### Calculated band gap, Debye temperature, minimum optical phonon frequency and longitudinal speed of sound of crystals of space group R-3m

Calculations with PBEsol in VASP 6.6.1 supply the band gap, Debye temperature, minimum optical phonon frequency and longitudinal speed of sound of the 14 crystals of space group R-3m gathered in the following table.

```
crystal,band gap (eV),elastic Debye temperature (K),min. optical phonon at Γ (cm⁻¹),longitudinal speed of sound (km/s)
ScAuO2,1.82,320,111,4.985
CsBiTe2,1.02,149,44,2.734
MgGeO2,0.91,543,-96,6.844
Cs2CdS2O6,3.29,258,77,3.614
B6Bi,0.76,668,118,7.196
PbCN2,0.98,229,88,3.840
RbN3,4.12,154,116,3.030
Hf2Ni3S2,0.00,335,-56,4.874
Sc3Zn2GaO8,2.91,576,104,7.401
Hf2Al3Ir,0.00,399,89,5.285
BaSiF6,7.64,352,11,4.670
LuTlTe2,0.23,173,44,2.861
K2SrC2O6,3.93,357,63,5.027
GaIn3H12,0.28,367,42,4.475
```

The Debye temperature ranges from 149 K for CsBiTe2 to 668 K for B6Bi. Where the Debye temperature is higher, the longitudinal speed of sound is usually higher too. Against this tendency, GaIn3H12 has a higher Debye temperature than ScAuO2 (367 K against 320 K) but a lower longitudinal speed of sound (4.475 km/s against 4.985 km/s).

Imaginary phonon frequencies appear in the table with a negative sign. Their presence implies that the structure is not stable in this form.